Computed minimum direct gap, electron affinity and ionisation energy for films with (001) faces that contain oxygen

Below are 6 films with (001) faces that contain oxygen with their minimum direct gap, electron affinity and ionisation energy. We computed them with PBE, using Quantum ESPRESSO 7.5. The structures were relaxed beforehand with PBEsol.

```
crystal,crystal structure,film,minimum direct gap (eV),electron affinity (eV),ionisation energy (eV)
SiGeO4(001),P-42_1m,11.1 Å,1.0,5.39,6.40
SnSO(001),P2_13,11.5 Å,1.1,5.17,6.23
Ta2ZnO6(001),C2,17.5 Å,3.9,2.09,6.00
MgO(001),rock salt,16.8 Å,3.7,1.49,5.23
ZrO2(001),rutile,8.1 Å,3.1,2.10,5.15
CaO(001),rock salt,14.3 Å,3.0,1.11,4.06
```

- Of all crystals here, SiGeO4(001) has the highest ionisation energy (6.40 eV) and CaO(001) the lowest ionisation energy (4.06 eV).
- Crystals with a higher ionisation energy mostly have a larger electron affinity as well.
- Ta2ZnO6(001) is an exception. Its ionisation energy is higher than that of ZrO2(001) (6.00 eV against 5.15 eV), but its electron affinity is smaller (2.09 eV against 2.10 eV).